# Computed band gap, volume per atom, density and effective electron mass of selected crystals of three elements

We calculated the band gap, volume per atom, density and effective electron mass of 8 crystals of three elements with r2SCAN, using VASP. The table shows the results.

| crystal | structure | band gap (eV) | volume per atom (Å³) | density (g/cm³) | electron mass (mₑ) |
|---|---|---|---|---|---|
| Sn4Se3S5 | R3m | 0.96 | 25.02 | 4.8 | 0.37 |
| Ca2AuN | Heusler | 0.47 | 18.93 | 6.4 | 0.17 |
| Sr3CaSe4 | Pm-3m | 2.62 | 29.84 | 4.3 | 0.40 |
| Bi5Sb3S12 | Pm | 1.49 | 25.91 | 5.8 | 0.39 |
| TiSi2C3 | P6_3mc | 1.37 | 11.24 | 3.4 | 0.77 |
| Cs2MnTe2 | Ibam | 1.94 | 44.85 | 4.3 | 5.00 |
| Al2InAs3 | Imm2 | 1.63 | 24.54 | 4.4 | 0.10 |
| SrMgTe2 | R-3m | 2.21 | 31.71 | 4.8 | 0.38 |

The largest band gap belongs to Sr3CaSe4, at 2.62 eV, while Ca2AuN has the smallest, at 0.47 eV. The volume per atom and the band gap tend to rise together: a larger volume per atom usually goes with a larger band gap. Cs2MnTe2 and Sr3CaSe4 break the pattern. The volume per atom is 44.85 Å³ for Cs2MnTe2 and 29.84 Å³ for Sr3CaSe4, yet the band gap of Cs2MnTe2, 1.94 eV, is smaller than the 2.62 eV of Sr3CaSe4.